Using VASP with HSE12s, we obtained the density, band gap and volume per atom of 6 crystals that contain arsenic, listed below. The mean atomic mass is not a calculated result but follows directly from the formula.

| crystal | structure | density (g/cm³) | band gap (eV) | mean atomic mass (u) | volume per atom (Å³) |
|---|---|---|---|---|---|
| ZnSnAs2 | I-42d | 5.472 | 0.8 | 83 | 25.34 |
| GaInAs2 | P3m1 | 5.447 | 0.5 | 84 | 25.49 |
| InAs | zinc blende | 5.581 | 0.5 | 95 | 28.23 |
| TiIrAs | half-Heusler | 10.429 | 1.7 | 105 | 16.72 |
| ZrIrAs | half-Heusler | 10.587 | 1.2 | 119 | 18.74 |
| HfIrAs | half-Heusler | 13.418 | 0.4 | 149 | 18.38 |

The density is highest for HfIrAs (13.418 g/cm³) and lowest for GaInAs2 (5.447 g/cm³). As a general tendency, the density is higher in crystals whose mean atomic mass is higher. For GaInAs2 and ZnSnAs2 the pattern is reversed: GaInAs2 leads in mean atomic mass (84 u against 83 u), yet its density is lower (5.447 g/cm³ against 5.472 g/cm³). On average, the density is 11.478 g/cm³ for the 3 crystals that contain iridium and 5.500 g/cm³ for the others.